Calculated minimum direct gap, electron affinity and ionisation energy for films that contain calcium

The table below lists the minimum direct gap, electron affinity and ionisation energy of 13 films that contain calcium, all calculated with HSE06@PBE in GPAW 26.7.0. The crystal structures had been relaxed beforehand with PBE.

| crystal | crystal structure | film | minimum direct gap (eV) | electron affinity (eV) | ionisation energy (eV) |
|---|---|---|---|---|---|
| CaO(001) | rock salt | 4.8 Å | 4.01 | 1.17 | 5.181 |
| Ca4AsPI2(010) | C2/m | 8.7 Å | 2.06 | 2.21 | 4.276 |
| CaHF(110) | half-Heusler | 9.7 Å | 5.28 | 0.79 | 5.651 |
| BaCaF4(11-20) | R-3m | 6.3 Å | 7.23 | 0.81 | 8.039 |
| Ca4LiGaAs4(010) | Cm | 6.4 Å | 0.98 | 3.02 | 3.965 |
| CaLiAs(10-10) | P-62m | 12.4 Å | 1.39 | 1.94 | 3.330 |
| CaWO4(001) | I4_1/a | 8.6 Å | 5.81 | 3.05 | 8.859 |
| CaCd2As2(11-20) | P-3m1 | 4.5 Å | 1.58 | 3.48 | 5.059 |
| CaHfO2F2(11-20) | R3m | 3.7 Å | 5.75 | 1.37 | 7.090 |
| CaZn2As2(10-11) | P-3m1 | 12.9 Å | 1.46 | 3.59 | 5.050 |
| Ca3BN3(110) | P4/mmm | 7.6 Å | 1.87 | 1.82 | 3.679 |
| CaMgF4(010) | Cmmm | 7.1 Å | 8.19 | 2.20 | 10.377 |
| CaSO4(110) | F-43m | 9.1 Å | 5.77 | 2.22 | 7.983 |

Across the table, the minimum direct gap was generally larger for crystals whose ionisation energy was higher. CaCd2As2(11-20) did not follow this tendency. Its ionisation energy was higher than that of Ca4AsPI2(010) (5.059 eV against 4.276 eV), yet its minimum direct gap was smaller, at 1.58 eV against 2.06 eV. Likewise, Ca3BN3(110) had a minimum direct gap of 1.87 eV while CaZn2As2(10-11) had one of 1.46 eV, which was smaller, even though CaZn2As2(10-11) had the higher ionisation energy (5.050 eV against 3.679 eV).